**Calculated mean nearest-neighbour distance, minimum direct gap and longitudinal speed of sound of crystals of two elements**

Listed are 12 crystals of two elements with their mean nearest-neighbour distance, minimum direct gap and longitudinal speed of sound, as calculated with rev-vdW-DF2 in CP2K. Unlike the other quantities, the mean atomic mass is taken from the formula rather than calculated.

| crystal | structure | mean atomic mass (u) | mean nearest-neighbour distance (Å) | minimum direct gap (eV) | longitudinal speed of sound (km/s) |
|---|---|---|---|---|---|
| CuCl | zinc blende | 49.5 | 2.3353 | 0.305 | 3.9 |
| SiSn | zinc blende | 73.4 | 2.6339 | 0.455 | 4.9 |
| SnC3 | P-4m2 | 38.7 | 1.8181 | 0.599 | 7.3 |
| NbN | I4_1md | 53.5 | 2.2292 | 0.653 | 8.8 |
| B2Te5 | I4/m | 94.2 | 2.4257 | 0.988 | 3.3 |
| AgCl | zinc blende | 71.7 | 2.5980 | 1.084 | 2.8 |
| SnC | zinc blende | 65.4 | 2.2135 | 1.139 | 5.9 |
| GeC3 | P-4m2 | 27.2 | 1.7322 | 1.485 | 10.3 |
| CeO2 | fluorite | 57.4 | 2.3656 | 1.950 | 6.1 |
| Si3N4 | I-43d | 20.0 | 1.7554 | 4.214 | 11.4 |
| NaH | rock salt | 12.0 | 2.4069 | 4.714 | 6.5 |
| SiO2 | P6_222 | 20.0 | 1.6219 | 6.871 | 9.0 |

The longitudinal speed of sound broadly runs against the mean nearest-neighbour distance: crystals whose mean nearest-neighbour distance is larger mostly have a lower longitudinal speed of sound. Although the mean nearest-neighbour distance of SiSn is larger than that of B2Te5 (2.6339 Å against 2.4257 Å), its longitudinal speed of sound is higher (4.9 km/s against 3.3 km/s).

Si3N4 and SiO2 also depart from the tendency: Si3N4 has the larger mean nearest-neighbour distance (1.7554 Å against 1.6219 Å), yet its longitudinal speed of sound is higher (11.4 km/s against 9.0 km/s). The highest longitudinal speed of sound, 11.4 km/s, belongs to Si3N4, the lowest, 2.8 km/s, to AgCl.